This table holds band gap and ionisation energy for 8 films with (001) faces, each obtained from rev-vdW-DF2 calculations run in CP2K. The crystal structures had been relaxed with PBE before these calculations.

| crystal | crystal structure | film | band gap (eV) | ionisation energy (eV) |
|---|---|---|---|---|
| RuP4(001) | P-1 | 11.7 Å | 0.228 | 5.174 |
| ScN(001) | rock salt | 4.5 Å | 0.515 | 3.651 |
| BaAgO2(001) | Cmcm | 8.7 Å | 0.868 | 4.386 |
| KSbSe2(001) | P2/c | 12.5 Å | 1.045 | 4.963 |
| SiGe(001) | Pnma | 3.4 Å, H-capped | 1.446 | 4.960 |
| Na3AsS4(001) | P-42_1c | 10.8 Å | 1.713 | 6.098 |
| MgTi2O5(001) | Cmcm | 10.1 Å | 2.127 | 6.409 |
| LaNbO4(001) | I4_1/a | 5.9 Å | 4.177 | 6.996 |

As a rule, the entries with higher ionisation energies also show larger band gaps. Compare RuP4(001) with BaAgO2(001): ionisation energy 5.174 eV and 4.386 eV, band gap 0.228 eV and 0.868 eV. Here the higher ionisation energy comes with the smaller band gap. For the remaining entries the mean band gap is 0.989 eV, against 2.391 eV for the 3 that contain oxygen.